GPAW was used with PBE to calculate formation energy and net spin moment per atom. The calculations cover 8 crystals of four elements. The table below gives the results. The chemical formula alone gives the mean atomic mass. It is listed for reference, not as a calculated result.

```
crystal      structure  formation energy (eV/atom)  net moment per atom (μB)  mean atomic mass (u)
TiMn2Co4Sb      P4/mmm                     −0.1874                     1.372                 64.40
Fe2Ni2PdPt3       Pmm2                     −0.1585                     1.165                115.09
Cr4AlCuTe8       F-43m                     −0.2453                     0.854                 94.24
CaMnI2F2          R-3m                     −1.6054                     0.833                 64.47
Na2CoSiO4         C2/m                     −1.7136                     0.375                 24.62
TiV2WSe8          C2/m                     −0.5820                     0.289                 80.45
TiV2WO8           P2/m                     −2.3811                     0.282                 38.47
MgZn8CuO10        C222                     −1.4041                     0.050                 38.54
```

For TiMn2Co4Sb, the net spin moment per atom is 1.372 μB. No other crystal in the table reaches this value. At the other end, MgZn8CuO10 has the smallest net spin moment per atom, 0.050 μB. The formation energy and the net spin moment per atom mostly rise together. Where the formation energy is higher, the net spin moment per atom is usually larger too. The tendency does not hold for every pair. For TiV2WSe8, the formation energy is higher than for CaMnI2F2 (−0.5820 eV/atom and −1.6054 eV/atom), but the net spin moment per atom is smaller (0.289 μB and 0.833 μB). A further exception concerns MgZn8CuO10 and Na2CoSiO4. Of the two, MgZn8CuO10 has the higher formation energy: −1.4041 eV/atom compared with −1.7136 eV/atom. Yet the net spin moment per atom of MgZn8CuO10 is smaller than that of Na2CoSiO4: 0.050 μB compared with 0.375 μB. Whether each crystal can be made is not determined by calculations of this kind. Some are known only on paper.